This table lists the distance to the site's neighbours and change in volume per atom of 13 point defects in crystals that contain titanium, which I calculated with PET-OMat-S in UPET 0.3.1.

<table>
<tr><th>crystal</th><th>crystal structure</th><th>defect</th><th>mean distance to neighbours (Å)</th><th>change in volume (%)</th></tr>
<tr><td>TiTaSi4</td><td>P2_1/m</td><td>3.12% Bi</td><td>2.764</td><td>2.506</td></tr>
<tr><td>LiTiO2</td><td>R-3m</td><td>Al-doped, cell of 28 atoms</td><td>1.942</td><td>−1.653</td></tr>
<tr><td>TiCoMo</td><td>Ima2</td><td>Pt-doped, cell of 24 atoms</td><td>2.609</td><td>2.187</td></tr>
<tr><td>ZrTiPt2Si4</td><td>Pm</td><td>12.5% Au</td><td>2.736</td><td>0.862</td></tr>
<tr><td>TiAlRu2</td><td>Heusler</td><td>Cd-doped, cell of 32 atoms</td><td>2.727</td><td>1.398</td></tr>
<tr><td>TiCrO4</td><td>Cmmm</td><td>V-doped, cell of 24 atoms</td><td>1.904</td><td>−0.132</td></tr>
<tr><td>TiZnCdSe4</td><td>I-4</td><td>Hg-doped, −3% biaxial strain in the (001) plane, cell of 35 atoms</td><td>2.690</td><td>−0.010</td></tr>
<tr><td>Ti2InN</td><td>P6_3/mmc</td><td>B-doped, cell of 32 atoms</td><td>2.163</td><td>1.448</td></tr>
<tr><td>Ti3TaSi4</td><td>Pmmm</td><td>Sn-doped, cell of 32 atoms</td><td>2.919</td><td>1.962</td></tr>
<tr><td>TiAl4W</td><td>I-4m2</td><td>Nb-doped, cell of 24 atoms</td><td>2.844</td><td>0.348</td></tr>
<tr><td>Ti3Sb</td><td>Pm-3n</td><td>12.5% P</td><td>2.768</td><td>−1.888</td></tr>
<tr><td>SrTiO3</td><td>I4/mcm</td><td>Ba-doped, cell of 40 atoms</td><td>2.834</td><td>1.065</td></tr>
<tr><td>TiNbSi2</td><td>Immm</td><td>Zr-doped, cell of 32 atoms</td><td>2.880</td><td>0.965</td></tr>
</table>

In this table Sn-doped Ti3TaSi4 reaches the largest distance to the site's neighbours, 2.919 Å, while V-doped TiCrO4 has the smallest distance to the site's neighbours, 1.904 Å. The distance to the site's neighbours and the change in volume per atom appear unrelated in this set of crystals. For the 3 crystals that contain oxygen, the distance to the site's neighbours averages 2.227 Å, against 2.710 Å for the remaining ones.